**Table of effective electron mass and band gap for crystals of three elements**

The table gives calculated values for 14 crystals of three elements. It shows the effective electron mass and band gap. We used TPSS in VASP for all of them.

\begin{tabular}{lrrr}
\hline
crystal & structure & electron mass (mₑ) & band gap (eV) \\
\hline
Al5InN6 & P3m1 & 0.35 & 1.3 \\
WMoO6 & P4/n & 0.24 & 0.5 \\
Ga3InO6 & Cm & 0.21 & 1.7 \\
ZnSO4 & I-4 & 0.61 & 4.9 \\
Sc5InN6 & P2/m & 0.28 & 0.6 \\
YAlO3 & cubic perovskite & 0.45 & 2.9 \\
Ca2ZnN2 & I4/mmm & 1.19 & 0.7 \\
AlPS4 & I-4 & 0.89 & 2.6 \\
Ga3InN4 & P3m1 & 0.09 & 0.5 \\
Mg4HfN4 & P-43m & 0.33 & 2.3 \\
ScAlO3 & R3m & 2.33 & 2.7 \\
Pb2SeS & P3m1 & 0.30 & 1.3 \\
GaInN2 & R-3m & 0.09 & 0.5 \\
LiYO2 & I4\_1/amd & 0.47 & 4.4 \\
\hline
\end{tabular}

Crystals with a larger band gap mostly have a larger effective electron mass as well. This is a trend, not a strict rule. YAlO3 and Ca2ZnN2 go against this trend. The band gap of YAlO3 is larger (2.9 eV against 0.7 eV). But its effective electron mass is smaller (0.45 mₑ against 1.19 mₑ).